# Mean nearest-neighbour distance, formation energy and density for a set of crystals that contain aluminium

Here are 9 crystals that contain aluminium with their mean nearest-neighbour distance, formation energy and density. None of these numbers were measured. They come from MACE-MPA-0 calculations run in MACE 0.3.16. The mean atomic mass is simply worked out from the chemical formula, not from the calculations.

```
crystal	structure	mean nearest-neighbour distance (Å)	formation energy (eV/atom)	mean atomic mass (u)	density (g/cm³)
AlIr3	Cu3Au type	2.734	-0.35	150.91	17.35
AlIn3As4	R3m	2.597	-0.28	83.89	4.98
Al2Ga4SbAs5	P3m1	2.496	-0.35	69.10	4.68
Al3Ir	Pmm2	2.632	-0.47	68.29	7.92
Li2LaAl	Heusler	3.012	-0.18	44.94	3.55
Sr4TaNbAl2O12	I4/mmm	2.106	-3.11	43.51	5.79
Al3NiCu	P3m1	2.440	-0.42	40.64	4.75
YAl2N3	P-3m1	2.159	-1.18	30.82	4.86
GaAl3N4	Pmc2_1	1.909	-1.23	25.84	3.92
```

Sort the crystals by formation energy, and the mean nearest-neighbour distance mostly climbs along with it. Al2Ga4SbAs5 and Al3Ir go against the trend. The formation energy is −0.35 eV/atom for Al2Ga4SbAs5 and −0.47 eV/atom for Al3Ir. But the mean nearest-neighbour distance is 2.496 Å for Al2Ga4SbAs5 and 2.632 Å for Al3Ir, so it is smaller for Al2Ga4SbAs5.